**Data set: ionisation energy and band gap of single layers**

This data set lists the ionisation energy and band gap of 13 single layers. All values were calculated with r2SCAN+D3(BJ) in VASP. Before these calculations, all geometries had been optimised using PBEsol.

| crystal | ionisation energy (eV) | band gap (eV) |
|---|---|---|
| PbP | 5.55 | 0.8 |
| GePb3I8 | 6.35 | 2.6 |
| Si3As2P | 5.62 | 1.7 |
| CaZnCl4 | 8.30 | 5.0 |
| ZnCdCl4 | 8.16 | 5.0 |
| Si3AsP2 | 5.81 | 1.9 |
| SnPb3I8 | 6.11 | 2.5 |
| Bi2Te3 | 5.58 | 1.3 |
| MgZnCl4 | 8.24 | 5.4 |
| GeSnPb6I16 | 6.08 | 2.4 |
| SiAs | 5.58 | 1.8 |
| Sn3Se4S2 | 6.35 | 1.2 |
| Ge3Sn3Se8S4 | 6.10 | 0.6 |

- Crystals with a higher ionisation energy generally also have a larger band gap, although the pattern is not without exceptions.
- The trend does not hold for Ge3Sn3Se8S4 and SiAs. Although Ge3Sn3Se8S4 has the higher ionisation energy of the two (6.10 eV versus 5.58 eV), its band gap of 0.6 eV is smaller than that of SiAs (1.8 eV).
- Splitting the table, the 3 crystals that contain chlorine average 8.23 eV in ionisation energy, and the remainder 5.91 eV.
- CaZnCl4 has the highest ionisation energy of all entries, at 8.30 eV. At the other end is PbP, with 5.55 eV.